This table holds calculated values of the Fermi velocity and mean nearest-neighbour distance for 10 crystals of the CsCl type, obtained with r2SCAN+SOC in the unnamed plane-wave code. The column for mean atomic mass comes from the formula alone and not from the calculations.

```
crystal,mean Fermi velocity (×10⁵ m/s),mean nearest-neighbour distance (Å),mean atomic mass (u)
GaCo,2.647,2.463,64.3
LaCd,2.943,3.405,125.7
AlCo,3.207,2.445,43.0
LaIn,4.123,3.427,126.9
AlIr,4.871,2.592,109.6
LaAl,5.315,3.300,82.9
BaZn,6.273,3.533,101.4
NbMo,8.727,2.788,94.4
AlCu,9.118,2.560,45.3
ZnCu,14.007,2.529,64.5
```

The mean nearest-neighbour distance ranges from 2.445 Å for AlCo to 3.533 Å for BaZn. In most cases, a crystal with a larger mean nearest-neighbour distance also has a higher mean atomic mass. Compared with AlIr, LaAl has a larger mean nearest-neighbour distance, 3.300 Å against 2.592 Å, but a mean atomic mass that is lower, 82.9 u against 109.6 u. BaZn and LaCd form a further exception: BaZn has the larger mean nearest-neighbour distance (3.533 Å against 3.405 Å), yet its mean atomic mass of 101.4 u is lower than the 125.7 u of LaCd. With 2.592 Å and 2.560 Å, the mean nearest-neighbour distance of AlIr and AlCu is almost equal, while the mean atomic mass is 109.6 u for AlIr and 45.3 u for AlCu.